Films that contain nickel and their calculated work function, density of states near the Fermi level, mean nearest-neighbour distance and surface energy

All values of work function, density of states near the Fermi level, mean nearest-neighbour distance and surface energy in the table refer to 9 films that contain nickel and were computed with the unnamed plane-wave code at the r2SCAN level.

```
crystal          crystal structure    film  work function (eV)  DOS within 0.2 eV of the Fermi level (states/eV per atom)  mean nearest-neighbour distance (Å)  surface energy (J/m²)
Ni2B(100)                   I4/mcm   4.9 Å                4.35                                                       0.58                                 1.95                    2.9
Co2NiSi6(11-20)              P-3m1   7.5 Å                5.09                                                       0.49                                 2.29                    1.8
TiNiGe2(010)                Pmn2_1  11.5 Å                4.09                                                       0.52                                 2.46                    1.2
Nb2Ni(100)                  I4/mcm   9.2 Å                3.59                                                       1.14                                 2.53                    2.7
Ni3Sn3Bi(010)                   Cm   4.1 Å                4.40                                                       0.65                                 2.53                    0.9
CaZnNiP2(100)                I-4m2   3.9 Å                4.35                                                       0.65                                 2.36                    0.7
La2Ni2Sn(100)               P4/mbm   3.7 Å                2.32                                                       0.92                                 2.51                    1.1
InNiPdSb(100)               Pmn2_1   3.6 Å                4.36                                                       0.64                                 2.48                    0.8
NiPtSiGe(010)               P2_1/m   7.1 Å                4.81                                                       0.51                                 2.31                    1.6
```

Across the table, the mean nearest-neighbour distance generally follows the density of states near the Fermi level: where the density of states near the Fermi level is higher, the mean nearest-neighbour distance is usually larger too. For Ni2B(100) and NiPtSiGe(010) the tendency does not hold. With 0.58 states/eV per atom, the density of states near the Fermi level of Ni2B(100) is higher than the 0.51 states/eV per atom of NiPtSiGe(010), yet its mean nearest-neighbour distance, 1.95 Å, is smaller than 2.31 Å.